Density and volume per atom across crystals that contain sulfur

This page collects 11 crystals that contain sulfur together with their density and volume per atom, which we calculated with PBE using VASP. The mean atomic mass is not a result of the calculations but follows directly from the chemical formula.

```
crystal	density (g/cm³)	mean atomic mass (u)	volume per atom (Å³)
Be2S5 (P3m1)	1.475	25.5	28.67
NaS6 (Fm-3m)	2.829	30.8	18.06
TiS2 (Fd-3m)	3.132	37.3	19.79
CaYS6 (Pm-3m)	3.143	40.2	21.22
ScSiS4 (F-43m)	3.154	33.5	17.66
ZrS2 (P6/mmm)	3.739	51.8	23.00
ScBiTe3S (P4mm)	3.904	111.5	47.41
CsCuS2 (C2/c)	3.913	65.1	27.64
Zn4S3O (C2)	4.321	46.7	17.95
PbS (wurtzite)	5.989	119.6	33.17
TlAgS2 (P4/mmm)	6.776	94.1	23.06
```

There is a general tendency for the mean atomic mass to be higher in crystals whose density is higher, with some exceptions. Zn4S3O and ScBiTe3S break the pattern: Zn4S3O has the higher density of the two (4.321 g/cm³ versus 3.904 g/cm³), and still its mean atomic mass (46.7 u) is lower than that of ScBiTe3S (111.5 u). The comparison between ScBiTe3S and Zn4S3O shows that heavier atoms do not guarantee a higher density. In ScBiTe3S the volume per atom is 47.41 Å³ against 17.95 Å³, which is enough to make it the less dense crystal, as density is mean atomic mass over volume per atom. Although the density of ScBiTe3S (3.904 g/cm³) is almost equal to that of CsCuS2 (3.913 g/cm³), the two crystals differ markedly in mean atomic mass: 111.5 u against 65.1 u.